## Longitudinal speed of sound, transverse speed of sound, Young's modulus and mean nearest-neighbour distance for a set of crystals of three elements

The table below lists the longitudinal speed of sound, transverse speed of sound, Young's modulus and mean nearest-neighbour distance of 13 crystals of three elements, as calculated with MACE-MPA-0+D3(BJ) in MACE 0.3.16.

| crystal | longitudinal speed of sound (km/s) | transverse speed of sound (km/s) | Young's modulus (GPa) | mean nearest-neighbour distance (Å) |
|---|---|---|---|---|
| ZnHgSe2 (P3m1) | 3.3 | 1.5 | 40.4 | 2.54 |
| Ba4TeSe3 (Pm-3m) | 3.8 | 2.2 | 59.0 | 3.35 |
| La2AsN (Fd-3m) | 4.4 | 2.4 | 97.7 | 2.77 |
| Mg6SiSn2 (Immm) | 5.2 | 2.8 | 66.6 | 2.77 |
| GaAlAs2 (Pmn2_1) | 5.4 | 2.8 | 94.4 | 2.45 |
| Ga3InO6 (Cm) | 5.1 | 2.9 | 127.7 | 1.89 |
| Mg3CdO4 (P-43m) | 6.2 | 3.0 | 99.1 | 2.01 |
| Ga2BP3 (Imm2) | 6.1 | 3.3 | 114.9 | 2.11 |
| BaSnO3 (cubic perovskite) | 6.1 | 3.5 | 217.4 | 2.25 |
| Mg6SiGe2 (Immm) | 6.1 | 3.6 | 91.3 | 2.71 |
| Al4AsN3 (P-43m) | 7.8 | 3.7 | 135.3 | 1.99 |
| Mg5Zn2O7 (C2/m) | 8.2 | 4.8 | 257.9 | 2.10 |
| ScAlO3 (R-3) | 9.2 | 5.0 | 256.2 | 1.92 |

A tendency can be seen for the transverse speed of sound to be higher in those crystals whose Young's modulus is higher. The tendency does not hold for Ga3InO6 and Mg6SiGe2. With a Young's modulus of 127.7 GPa, Ga3InO6 exceeds Mg6SiGe2 (91.3 GPa) in this respect, but its transverse speed of sound of 2.9 km/s is lower than that of Mg6SiGe2, which is 3.6 km/s. For the subset of 5 crystals that contain oxygen, the average Young's modulus amounts to 191.7 GPa, whereas the other crystals give an average of 87.5 GPa.